The table lists the maximum gap near the Fermi level and distance to the site's neighbours of 18 silver-doped crystals, calculated with PBEsol in VASP.

```
crystal     crystal structure                                                                defect  max. gap near the Fermi level (eV)  mean distance to neighbours (Å)
KMgF3        cubic perovskite                                            Ag-doped, cell of 35 atoms                               4.335                           2.7945
Cs2NaAlCl6              Fm-3m                                            Ag-doped, cell of 40 atoms                               3.284                           2.7229
NaF                 rock salt                                            Ag-doped, cell of 32 atoms                               3.159                           2.4089
RbNaH2O2                   Pm                                            Ag-doped, cell of 36 atoms                               2.536                           2.1578
Li3NbS4                 P-43m                                            Ag-doped, cell of 32 atoms                               2.486                           2.5331
SiGeO4                   Cmmm  Ag-doped, −2.25% biaxial strain in the (001) plane, cell of 24 atoms                               1.824                           1.9787
Be2GaCuSe4              I-42m                                            Ag-doped, cell of 32 atoms                               1.559                           2.5206
MgZnTe2                 P-4m2                                            Ag-doped, cell of 32 atoms                               1.462                           2.7395
MgZn2O3                  P3m1                                            Ag-doped, cell of 36 atoms                               1.014                           2.2137
ZnGaInTe4                 I-4                                            Ag-doped, cell of 35 atoms                               0.893                           2.7404
MgCdSn2P4                 I-4                                            Ag-doped, cell of 32 atoms                               0.799                           2.4641
CuP2                   P2_1/c                                            Ag-doped, cell of 24 atoms                               0.732                           2.4928
In2CdSe4                P-42m                                            Ag-doped, cell of 28 atoms                               0.673                           2.5836
ZnCd3Se2S2               P3m1                                            Ag-doped, cell of 32 atoms                               0.671                           2.5539
PbTe                rock salt                                            Ag-doped, cell of 32 atoms                               0.535                           3.0709
ZnO                  P4_2/mnm                                            Ag-doped, cell of 32 atoms                               0.381                           2.2034
Cd5TeSe4                 Imm2                                            Ag-doped, cell of 30 atoms                               0.358                           2.5913
ZnCd7Se8                 P3m1                                            Ag-doped, cell of 48 atoms                               0.249                           2.5723
```

No clear trend connects maximum gap near the Fermi level with distance to the site's neighbours in this table.